Calculated formation energy and mean nearest-neighbour distance for crystals that contain lead

Below, formation energy and mean nearest-neighbour distance for 19 crystals that contain lead. All of it was calculated in VASP at the PBEsol level.

```
crystal	formation energy (eV/atom)	mean nearest-neighbour distance (Å)
CdPbBi2 (P-4m2)	0.0552	3.22
SnPb4Te3S2 (C2/m)	-0.3830	2.98
ThPbI2Br4 (Cc)	-1.4155	2.90
SiGeSnPb5 (P222)	0.3361	2.78
CdFeNiPb (P4mm)	0.3835	2.73
Li2ZrPbSe4 (Pmm2)	-1.0473	2.70
Mg3Pb2SeS4 (Imm2)	-0.9108	2.58
In2PbP2 (Cmcm)	0.0151	2.57
Sn3PbS8 (Cmmm)	-0.1507	2.53
PbHF (half-Heusler)	-0.9165	2.51
CaZr2PbS6 (Pmm2)	-1.3193	2.51
BaSrPb2O6 (Fm-3m)	-1.7303	2.31
BaZrSnPbO6 (Pmmm)	-2.4431	2.23
CaSn2PbO6 (P4/mmm)	-1.8253	2.18
Sr2HfPbO6 (Amm2)	-2.5870	2.17
SnPbO3 (R32)	-1.4028	2.16
ZrRuPb2O6 (Fm-3m)	-1.8108	2.15
SrTi2PbO6 (P-6m2)	-2.5774	2.12
ZrGePbO6 (P2)	-1.7857	1.84
```

CdFeNiPb has the highest formation energy in the table, 0.3835 eV/atom, while Sr2HfPbO6 has the lowest, −2.5870 eV/atom. Crystals with a higher formation energy tend to have a larger mean nearest-neighbour distance as well, though not in every case. Take Sn3PbS8 and ThPbI2Br4: the formation energy is higher for Sn3PbS8 (−0.1507 eV/atom against −1.4155 eV/atom), but the mean nearest-neighbour distance is smaller (2.53 Å against 2.90 Å). Compare ZrGePbO6 with Sr2HfPbO6 as well. The formation energy is higher for ZrGePbO6, −1.7857 eV/atom against −2.5870 eV/atom, yet the mean nearest-neighbour distance of ZrGePbO6 is smaller: 1.84 Å against 2.17 Å for Sr2HfPbO6.